## Minimum direct gap, density and lattice parameter a of crystals of space group R-3m

Calculations with RPBE in VASP 6.6.1 were performed for 10 crystals of space group R-3m, and the resulting minimum direct gap, density and lattice parameter a are collected in the table below.

| crystal | minimum direct gap (eV) | density (g/cm³) | a (Å) |
|---|---|---|---|
| Pb7Se3S4 | 0.664 | 7.33 | 4.3637 |
| RbYS2 | 3.114 | 3.43 | 4.1320 |
| KYS2 | 3.196 | 2.92 | 4.1008 |
| YTlS2 | 2.663 | 5.36 | 4.0898 |
| YAgS2 | 2.435 | 4.80 | 4.0536 |
| NaYS2 | 3.228 | 3.06 | 4.0247 |
| ScInN2 | 2.154 | 6.20 | 3.3095 |
| GeC | 1.542 | 5.47 | 3.2736 |
| MgO2 | 2.268 | 2.92 | 3.2417 |
| ScGaN2 | 2.492 | 5.44 | 3.1647 |

The largest minimum direct gap in the table is found for NaYS2 (3.228 eV), the smallest for Pb7Se3S4 (0.664 eV). For most entries, a higher density is accompanied by a smaller minimum direct gap.

An exception is found in YTlS2 and MgO2: YTlS2 has the higher density of the two (5.36 g/cm³ against 2.92 g/cm³), yet its minimum direct gap is larger than that of MgO2 (2.663 eV against 2.268 eV). Averaged over the 5 crystals that contain yttrium, the minimum direct gap is 2.927 eV, and averaged over the others, 1.824 eV. Along NaYS2 3.228 eV, KYS2 3.196 eV, RbYS2 3.114 eV, where only one element moves down its group, each step is accompanied by a fall in the minimum direct gap.